Crystals that contain sulfur and their net spin moments per atom

I ran r2SCAN+D3(BJ) calculations in GPAW 26.7.0 for 11 crystals that contain sulfur. The table gives their net spin moments per atom. The mean atomic mass was not calculated. It is read off from the formula of each crystal.

```
crystal     structure  net moment per atom (μB)  mean atomic mass (u)
MnH4SCl2O          C2                     0.556                    20
VP2S6              R3                     0.111                    34
Zr2TiVS8        P-3m1                     0.083                    45
Ga2NiS4         P-3m1                     0.286                    47
TiReS4          P-3m1                     0.083                    60
VSnSe2S2           Pm                     0.168                    65
VSnSe2S2         P3m1                     0.170                    65
HfTiVTe2S4         Cm                     0.222                    73
V2WSe4S2         P3m1                     0.221                    74
NbReSe2S2       P-6m2                     0.072                    84
Hf2VTe2S4        C2/m                     0.169                    88
```

The net spin moment per atom of MnH4SCl2O is the largest here, 0.556 μB. The net spin moment per atom of NbReSe2S2 is the smallest, 0.072 μB. Net spin moment per atom and mean atomic mass don't seem to be related here in any clear way.